This table gives calculated minimum optical phonon frequency and volume per atom of 9 crystals of space group I4/mmm. The calculations were done with PBEsol in the unnamed code.

```json
[
  {"crystal": "AlHg2", "min. optical phonon at Γ (cm⁻¹)": 27, "volume per atom (Å³)": 20.6},
  {"crystal": "AlPd8", "min. optical phonon at Γ (cm⁻¹)": 112, "volume per atom (Å³)": 14.4},
  {"crystal": "NbAl2", "min. optical phonon at Γ (cm⁻¹)": 227, "volume per atom (Å³)": 16.1},
  {"crystal": "Zr4As4C", "min. optical phonon at Γ (cm⁻¹)": -70, "volume per atom (Å³)": 25.7},
  {"crystal": "Ge2SnS3", "min. optical phonon at Γ (cm⁻¹)": -96, "volume per atom (Å³)": 20.7},
  {"crystal": "NiPdSn", "min. optical phonon at Γ (cm⁻¹)": 78, "volume per atom (Å³)": 15.8},
  {"crystal": "CaCu2Sn2", "min. optical phonon at Γ (cm⁻¹)": -43, "volume per atom (Å³)": 20.8},
  {"crystal": "BaFe2As2", "min. optical phonon at Γ (cm⁻¹)": 98, "volume per atom (Å³)": 18.8},
  {"crystal": "NbAl3", "min. optical phonon at Γ (cm⁻¹)": 174, "volume per atom (Å³)": 15.7}
]
```

The volume per atom ranges from 14.4 Å³ for AlPd8 to 25.7 Å³ for Zr4As4C. Most crystals with a higher minimum optical phonon frequency have a smaller volume per atom, with some exceptions. NbAl2 and AlPd8 go against this. NbAl2 has the higher minimum optical phonon frequency (227 cm⁻¹ against 112 cm⁻¹), yet its volume per atom, 16.1 Å³, is larger than that of AlPd8, 14.4 Å³.

The table reports imaginary phonon frequencies as negative numbers. Where one appears, the structure is not stable in this form.